### Crystals of three elements compared by density, minimum direct gap and volume per atom

The table below lists the density, minimum direct gap and volume per atom of 8 crystals of three elements, calculated with PBEsol+D3(BJ)-ATM in the unnamed plane-wave code.

```json
[
  {"crystal": "YAlO3 (R-3c)", "density (g/cm³)": 5.5, "minimum direct gap (eV)": 5.12, "volume per atom (Å³)": 9.887},
  {"crystal": "Hf3SnO8 (P2)", "density (g/cm³)": 9.1, "minimum direct gap (eV)": 3.97, "volume per atom (Å³)": 11.918},
  {"crystal": "LaCuO2 (R-3m)", "density (g/cm³)": 5.6, "minimum direct gap (eV)": 2.37, "volume per atom (Å³)": 17.384},
  {"crystal": "WSeS (R3m)", "density (g/cm³)": 9.3, "minimum direct gap (eV)": 1.93, "volume per atom (Å³)": 17.628},
  {"crystal": "NaMgP (P4/nmm)", "density (g/cm³)": 2.1, "minimum direct gap (eV)": 1.83, "volume per atom (Å³)": 20.160},
  {"crystal": "Al2AsP (P3m1)", "density (g/cm³)": 3.1, "minimum direct gap (eV)": 1.87, "volume per atom (Å³)": 21.125},
  {"crystal": "NaMgAs (P4/nmm)", "density (g/cm³)": 3.1, "minimum direct gap (eV)": 1.19, "volume per atom (Å³)": 21.630},
  {"crystal": "MgSiAs2 (I-42d)", "density (g/cm³)": 3.7, "minimum direct gap (eV)": 0.96, "volume per atom (Å³)": 22.651}
]
```

The largest minimum direct gap belongs to YAlO3, and the smallest to MgSiAs2. Crystals with a larger minimum direct gap mostly have a smaller volume per atom.

It does not hold for Al2AsP and NaMgP. Here the crystal with the larger minimum direct gap, Al2AsP (1.87 eV against 1.83 eV), is also the one whose volume per atom is larger (21.125 Å³ against 20.160 Å³). The 3 crystals that contain oxygen have a mean minimum direct gap of 3.82 eV, the others one of 1.56 eV.